For 14 crystals of space group P4/mmm, we calculated the Fermi velocities with LDA, using Quantum ESPRESSO. The results are collected in the table below. The crystal structures had been relaxed with PBEsol before these calculations. The mean atomic mass needs no calculation beyond the formula of each crystal.

| crystal | mean Fermi velocity (×10⁵ m/s) | mean atomic mass (u) |
|---|---|---|
| Al2CoCu | 4.438 | 44 |
| PdPt | 3.442 | 151 |
| Co3Cu | 2.818 | 60 |
| CuAu | 10.736 | 130 |
| TiTaRu2 | 3.456 | 108 |
| LaMnAg2 | 3.983 | 102 |
| CoNi | 3.369 | 59 |
| AgAu | 12.258 | 152 |
| NiPtRu2 | 3.038 | 114 |
| HfTiN2 | 7.659 | 64 |
| NiCu | 2.993 | 61 |
| TiRu2Mo | 4.371 | 86 |
| Al2NiRu | 5.412 | 53 |
| Ti2CN | 6.035 | 30 |

The Fermi velocity ranges from 2.818 ×10⁵ m/s for Co3Cu to 12.258 ×10⁵ m/s for AgAu. The Fermi velocity and the mean atomic mass vary largely independently of each other across the table. For NiPtRu2 and NiCu the Fermi velocity is nearly the same, 3.038 ×10⁵ m/s and 2.993 ×10⁵ m/s, whereas the mean atomic mass differs clearly: 114 u for NiPtRu2 and 61 u for NiCu.